Point defects in crystals that contain carbon compared by change in volume per atom and distance to the site's neighbours

The table lists change in volume per atom and distance to the site's neighbours for 12 point defects in crystals that contain carbon, calculated with rSCAN in VASP.

```
crystal   crystal structure                                             defect  change in volume (%)  mean distance to neighbours (Å)
SiC                  P6_3mc                          P-doped, cell of 32 atoms                   3.8                             2.17
Si6GeC5                Pmm2                                           16.7% Ga                   2.7                             1.99
NbSi2C3                P3m1                                            16.7% B                   1.8                             2.08
LiC                    Immm  12.5% Mg, −1.5% biaxial strain in the (100) plane                  -1.8                             2.17
TaNbC2                 R-3m                          W-doped, cell of 28 atoms                  -0.6                             2.23
Ti6C5N                P-3m1                                           16.7% Hf                   3.9                             2.25
Si7SnC8                P3m1                                           14.3% In                   6.1                             2.18
Hf3TiCN3               P4mm                                           8.33% Nb                  -0.5                             2.25
Si7Ge3C4               Imm2                                              25% N                   0.3                             2.07
Ti3GeC2            P6_3/mmc                         In-doped, cell of 48 atoms                   1.1                             2.96
LuNi2B2C             I4/mmm                                             25% Al                   4.0                             2.21
ZrHf2C3                P2/m                                            16.7% B                   1.8                             2.38
```

No pattern connecting change in volume per atom and distance to the site's neighbours emerges from this table.